This table covers 7 point defects in crystals that contain molybdenum. Listed are distance to the site's neighbours and density of states near the Fermi level, calculated at the GFN1-xTB level with tblite.

```
crystal     crystal structure                      defect  mean distance to neighbours (Å)  DOS within 0.4 eV of the Fermi level (states/eV per atom)
ReWMo2S8                    –               25% Nb, sheet                           2.4242                                                       0.15
NbMoS4                      –               25% Bi, sheet                           2.6107                                                       0.43
TiMoS4                  P-6m2  Sb-doped, cell of 24 atoms                           2.8050                                                       0.69
InMo6Se8                  R-3  Br-doped, cell of 30 atoms                           2.7572                                                       0.69
TaMo3S8                  Pmm2   P-doped, cell of 24 atoms                           2.5375                                                       0.30
NbMoSe4                     –             16.7% Ga, sheet                           2.5936                                                       0.55
TaMo3Se2S6                 Pm                    8.33% As                           2.6656                                                       0.31
```

Distance to the site's neighbours is largest for Sb-doped TiMoS4 (2.8050 Å) and smallest for ReWMo2S8 with 25% Nb (2.4242 Å). In most pairs of crystals, the one with the higher density of states near the Fermi level also has the larger distance to the site's neighbours. NbMoSe4 with 16.7% Ga and TaMo3Se2S6 with 8.33% As run against this tendency. NbMoSe4 with 16.7% Ga has the higher density of states near the Fermi level, 0.55 states/eV per atom against 0.31 states/eV per atom, yet its distance to the site's neighbours is smaller: 2.5936 Å against 2.6656 Å.